The table below lists the transverse speed of sound, Poisson's ratio and maximum zone-centre phonon frequency without LO shift of 16 crystals of space group Cmmm, all calculated with PET-OMat-S in UPET.

```
crystal     transverse speed of sound (km/s)  Poisson's ratio  max. phonon at Γ, no LO shift (cm⁻¹)
MnSiO4                                 5.170             0.28                                811.66
Ti8CN3                                 5.017             0.24                                665.39
Ti3NiSi8                               4.604             0.23                                398.59
NbV3O8                                 4.532             0.30                                802.63
Zr3VN4                                 4.272             0.27                                568.45
Nb3MoO8                                3.740             0.32                                643.73
Al3Fe5                                 3.599             0.25                                388.95
VIr3O8                                 3.174             0.32                                723.13
MnFe7                                  3.148             0.26                                309.52
MnNi2Pt                                2.647             0.30                                262.95
Co2PdPt                                2.604             0.26                                240.85
Al4NiPt2Ru                             2.543             0.34                                389.87
MnCu5                                  2.394             0.33                                246.83
In3Ni2Pd                               2.271             0.31                                228.68
MnPt7                                  1.748             0.36                                201.00
GaIn3                                  1.012             0.42                                126.23
```

Crystals with a higher maximum zone-centre phonon frequency without LO shift tend to have a higher transverse speed of sound as well, though this is a tendency and not a strict rule. An exception to watch for is VIr3O8. Its maximum zone-centre phonon frequency without LO shift of 723.13 cm⁻¹ is above the 398.59 cm⁻¹ of Ti3NiSi8, and still its transverse speed of sound (3.174 km/s) is lower than that of Ti3NiSi8 (4.604 km/s).

We see the same kind of break with NbV3O8 and Ti8CN3 too. For maximum zone-centre phonon frequency without LO shift, NbV3O8 has 802.63 cm⁻¹ and Ti8CN3 has 665.39 cm⁻¹, so the maximum zone-centre phonon frequency without LO shift of NbV3O8 is higher. For transverse speed of sound, however, NbV3O8 has 4.532 km/s and Ti8CN3 has 5.017 km/s, which means the transverse speed of sound of NbV3O8 is lower. The 4 crystals that contain platinum have a mean transverse speed of sound of 2.385 km/s. The others average 3.578 km/s.